Crystals of space group P3m1 that contain iodine: lattice parameter a, band gap and density

Calculations with LDA in SIESTA gave the lattice parameter a, band gap and density listed here for 7 crystals of space group P3m1 that contain iodine.

```
crystal  a (Å)  band gap (eV)  density (g/cm³)
MgIBr     3.95           3.29            4.480
Ca2PI     4.24           1.89            3.224
Ca2AsI    4.33           1.89            3.651
Ca2SbI    4.59           1.63            3.771
Ca2BiI    4.65           1.57            4.625
Cu5AuI6   4.20           1.05            6.559
NbSbI     3.63           0.00            7.424
```

The largest band gap in the table belongs to MgIBr, at 3.29 eV, and the smallest to NbSbI, at 0.00 eV. The band gap and the density tend to move in opposite directions: a larger band gap usually goes with a lower density. MgIBr and Ca2PI go against this tendency. The band gap of MgIBr is larger (3.29 eV against 1.89 eV), yet its density is higher: 4.480 g/cm³ against 3.224 g/cm³. The band gaps given here come from LDA, which usually yields values below measured gaps.